### Overview of band gaps in crystals that contain sulfur

Calculated with optB88-vdW in Quantum ESPRESSO 7.5, the band gaps of 11 crystals that contain sulfur are collected in the table below. Relaxation of the structures had been done with r2SCAN in advance. Mean atomic masses in the table follow from the formulas and are not results of the calculations.

| crystal | structure | mean atomic mass (u) | band gap (eV) |
|---|---|---|---|
| Zn2CdS3 | Cmc2_1 | 56.6 | 1.62 |
| KHgS | C2/m | 90.6 | 0.94 |
| Ag3SBr | R3 | 87.1 | 0.58 |
| Ag3SBr | Fmm2 | 87.1 | 0.41 |
| Cd3TeSeS | Imm2 | 96.0 | 0.37 |
| Ag3SBr | R32 | 87.1 | 0.33 |
| Cd2Sn2TeSe2S | Pmm2 | 97.5 | 0.00 |
| Sn4TeSe2S | Pmmm | 99.1 | 0.00 |
| CdHg5Te2Se2S2 | C2 | 132.7 | 0.00 |
| Hg3TeSeS | Imm2 | 140.1 | 0.00 |
| Cd2HgTeSeS | C2 | 110.7 | 0.00 |

Band gap averages 0.06 eV among the 6 crystals that contain selenium and 0.78 eV among the others. In most cases, the crystals whose band gap is larger have a lower mean atomic mass. One exception is KHgS: its band gap is larger than that of Ag3SBr (Fmm2) (0.94 eV against 0.41 eV), yet its mean atomic mass is higher (90.6 u against 87.1 u).